Here I have collected elastic constant C12, formation energy and elastic constant C11 for 10 crystals that contain tin. All values were calculated with MACE-MPA-0, using MACE.

```
crystal     structure  C12 (GPa)  formation energy (eV/atom)  C11 (GPa)
SnC          wurtzite       99.5                      0.7356      194.9
CoCuSn       P6_3/mmc      130.5                      0.1331      185.0
Ni2AgSn         F-43m      131.0                      0.0971      101.3
CuAgAuSn        F-43m       94.3                      0.0371       78.2
ZnAu2SnTe4      I-42m       36.4                     -0.2035       46.8
Sn3Te2S        I4/mmm       42.4                     -0.3086       67.6
Sn4SeS7           R3m       20.7                     -0.3858       75.2
LaGdGe2Sn2      I-4m2       50.6                     -0.5059       85.2
SnCO4          P4/nbm      111.8                     -1.1120       72.9
Cs2SnCl6        Fm-3m        4.4                     -1.6610       18.5
```

SnC has the highest formation energy here, at 0.7356 eV/atom, and Cs2SnCl6 the lowest, at -1.6610 eV/atom. In most pairs of crystals, the one with the higher formation energy also has the higher elastic constant C11. The tendency does not hold for ZnAu2SnTe4 and LaGdGe2Sn2. Although ZnAu2SnTe4 has the higher formation energy, -0.2035 eV/atom compared with -0.5059 eV/atom, its elastic constant C11 of 46.8 GPa is lower than the 85.2 GPa of LaGdGe2Sn2.